Listed are 6 crystals of space group Pmn2_1 that contain antimony and their lattice parameter c, density and volume per atom. The calculations used PBE and were carried out in the unnamed plane-wave code.

```
crystal   c (Å)  density (g/cm³)  volume per atom (Å³)
Ru2SbP     6.27              9.3                 15.91
AlCoAgSb   5.20              7.6                 17.21
OsSbP      6.34             10.4                 18.34
CoAgSnSb   5.55              8.6                 19.76
AgPtSnSb   5.62             10.4                 21.69
WBiSb      6.39             11.1                 25.60
```

In most pairs of crystals, the one with the higher density also has the larger lattice parameter c. Compare AgPtSnSb with Ru2SbP. With 10.4 g/cm³ against 9.3 g/cm³, AgPtSnSb has the higher density. Its lattice parameter c, however, is smaller, at 5.62 Å against 6.27 Å. WBiSb has the largest lattice parameter c in the table, 6.39 Å. The smallest lattice parameter c belongs to AlCoAgSb, at 5.20 Å. Of the crystals listed, 3 contain silver. Their mean lattice parameter c is 5.46 Å, while the remaining crystals average 6.33 Å.